# Table of calculated outward shift of the neighbours, defect formation energy and gap between filled and empty levels: point defects in crystals that contain silicon

The table reports outward shift of the neighbours, defect formation energy and gap between filled and empty levels for 9 point defects in crystals that contain silicon. These values were not measured but calculated, with PBEsol in the unnamed plane-wave code.

\begin{tabular}{lrrrrr}
\hline
crystal & crystal structure & defect & mean outward shift of neighbours (Å) & defect formation energy (eV) & gap between filled and empty levels (eV) \\
\hline
Si2GeN4 & P2\_1/m & Si vacancy (site 2 of 2), cell of 41 atoms & 0.07 & 11.95 & 0.0 \\
K2SiF6 & Fm-3m & F vacancy, cell of 35 atoms & -0.06 & 6.30 & 1.4 \\
Si2C3 & R3m & Si vacancy (site 1 of 4), cell of 39 atoms & 0.12 & 6.01 & 0.0 \\
Si3N4 & I-43d & N vacancy, cell of 27 atoms & -0.06 & 5.36 & 0.0 \\
SnSiO4 & Pc & O vacancy (site 2 of 4), cell of 23 atoms & -0.23 & 4.92 & 2.3 \\
Si3CO8 & C2 & O vacancy (site 2 of 4), cell of 23 atoms & -0.37 & 4.59 & 5.6 \\
Si & Cmcm & Si vacancy (site 3 of 3), cell of 59 atoms & -0.29 & 3.24 & 0.3 \\
SiGe4SnN8 & R3m & N vacancy (next to 3 Ge and 1 Sn), cell of 27 atoms & -0.03 & 1.59 & 0.0 \\
Si2Ge3Sn & I-4m2 & Sn-on-Ge antisite (next to 2 Si and 2 Sn), +1\% biaxial strain in the (001) plane, cell of 54 atoms & 0.12 & 0.32 & 0.1 \\
\hline
\end{tabular}

Crystals with a larger gap between filled and empty levels tend to have a smaller outward shift of the neighbours. The tendency does not hold for the Sn-on-Ge antisite in Si2Ge3Sn and the N vacancy in Si3N4. With a gap between filled and empty levels of 0.1 eV, the Sn-on-Ge antisite in Si2Ge3Sn exceeds the N vacancy in Si3N4 (0.0 eV), but its outward shift of the neighbours, 0.12 Å, is larger than that of the N vacancy in Si3N4, -0.06 Å. Only neutral defects are considered, with energies referred to the pure elements as the source and sink of atoms.